The table below lists the surface energy and work function of 10 films with (11-20) faces that contain indium, all calculated with PBE in CP2K.

```json
[
  {"crystal": "InAlN2(11-20)", "crystal structure": "R-3m", "film": "6.1 Å", "surface energy (J/m²)": 1.5, "work function (eV)": 4.75},
  {"crystal": "TiInAs2(11-20)", "crystal structure": "P3m1", "film": "8.4 Å", "surface energy (J/m²)": 0.2, "work function (eV)": 4.60},
  {"crystal": "GaInTe2(11-20)", "crystal structure": "R-3m", "film": "6.4 Å", "surface energy (J/m²)": 0.3, "work function (eV)": 4.36},
  {"crystal": "InAuSn(11-20)", "crystal structure": "P3m1", "film": "9.4 Å", "surface energy (J/m²)": 0.5, "work function (eV)": 4.29},
  {"crystal": "In2SbP(11-20)", "crystal structure": "R-3m", "film": "6.0 Å", "surface energy (J/m²)": 0.5, "work function (eV)": 4.19},
  {"crystal": "InAg2(11-20)", "crystal structure": "R-3m", "film": "7.8 Å", "surface energy (J/m²)": 0.5, "work function (eV)": 4.04},
  {"crystal": "Sc2In(11-20)", "crystal structure": "P6_3/mmc", "film": "7.6 Å", "surface energy (J/m²)": 1.1, "work function (eV)": 3.87},
  {"crystal": "TiNbInC(11-20)", "crystal structure": "P-6m2", "film": "4.7 Å", "surface energy (J/m²)": 2.1, "work function (eV)": 3.79},
  {"crystal": "YInN2(11-20)", "crystal structure": "R-3m", "film": "5.2 Å", "surface energy (J/m²)": 1.9, "work function (eV)": 3.65},
  {"crystal": "Ti2InC(11-20)", "crystal structure": "P6_3/mmc", "film": "7.8 Å", "surface energy (J/m²)": 2.2, "work function (eV)": 3.33}
]
```

Of the crystals in the table, InAlN2(11-20) has the largest work function, at 4.75 eV, and Ti2InC(11-20) the smallest, at 3.33 eV. Crystals with a larger work function mostly show a lower surface energy, even if a few do not follow this pattern. A counterexample is provided by InAlN2(11-20) and InAuSn(11-20). With a work function of 4.75 eV, InAlN2(11-20) lies above InAuSn(11-20) at 4.29 eV, but its surface energy, at 1.5 J/m², is higher than the 0.5 J/m² found for InAuSn(11-20).